### Elastic constant C44 and bulk modulus of crystals that contain lanthanum

This table holds calculated elastic constant C44 and bulk modulus for 8 crystals that contain lanthanum. The calculations used MACE-MPA-0+D3(BJ) and were run in MACE 0.3.16.

\begin{tabular}{lrr}
\hline
crystal & C44 (GPa) & bulk modulus (GPa) \\
\hline
NaLaTe2 (R-3m) & 18.89 & 28.3 \\
LaIO (P4/nmm) & 24.22 & 37.1 \\
LaYS3 (P3m1) & 40.28 & 67.4 \\
NaLaZr2O6 (P4/mmm) & 44.48 & 171.6 \\
LaLuSc2O6 (R3) & 71.06 & 143.6 \\
LaSc2N3 (P-3m1) & 113.69 & 171.0 \\
LaLuAl2O6 (P4/mmm) & 139.60 & 201.5 \\
LaYAl2O6 (P4/mmm) & 140.94 & 200.1 \\
\hline
\end{tabular}

Crystals with a higher elastic constant C44 mostly have a higher bulk modulus as well. Compare LaLuSc2O6 with NaLaZr2O6. The elastic constant C44 is 71.06 GPa for LaLuSc2O6 and 44.48 GPa for NaLaZr2O6. The bulk modulus is 143.6 GPa for LaLuSc2O6 and 171.6 GPa for NaLaZr2O6, so LaLuSc2O6 has the lower bulk modulus despite its higher elastic constant C44. LaYAl2O6 and NaLaTe2 mark the two ends of the elastic constant C44 range. The value is 140.94 GPa for LaYAl2O6 and 18.89 GPa for NaLaTe2.